# Table of minimum optical phonon frequency and formation energy for crystals that contain phosphorus

The table holds calculated minimum optical phonon frequency and formation energy. It covers 11 crystals that contain phosphorus. The method is PBE+D4, and the program is CP2K 2026.2. Mean atomic masses were not calculated by the method. They are taken from the formula.

```
crystal           min. optical phonon at Γ (cm⁻¹)  formation energy (eV/atom)  mean atomic mass (u)
AlIn2Sb2P (P3m1)                             31.4                      −0.116                    89
TlAuP2 (R3m)                                 28.4                       0.301                   116
In3AsP2 (I-4m2)                              50.3                      −0.190                    80
Hg2PBr (R3m)                                 15.5                      −0.132                   128
In3SbAsP (Cm)                                41.4                      −0.126                    95
Al2AsP (R3m)                                 88.3                      −0.509                    40
AlGaSbP (R3m)                                59.8                      −0.224                    62
In3SbP2 (I-4m2)                              35.7                      −0.119                    88
Al2PN (Pmc2_1)                              135.3                      −0.904                    25
GaTlP2 (R3m)                                 45.9                      −0.058                    84
In2SbP (P-4m2)                               43.9                      −0.081                    96
```

The formation energy ranges from −0.904 eV/atom for Al2PN to 0.301 eV/atom for TlAuP2. A higher formation energy tends to go with a higher mean atomic mass.

GaTlP2 and Hg2PBr run against this tendency. The formation energy of GaTlP2 is higher, at −0.058 eV/atom against −0.132 eV/atom. Yet its mean atomic mass is lower, at 84 u against 128 u. The mean formation energy is −0.438 eV/atom for the 4 crystals that contain aluminium. For the remaining crystals it is −0.058 eV/atom.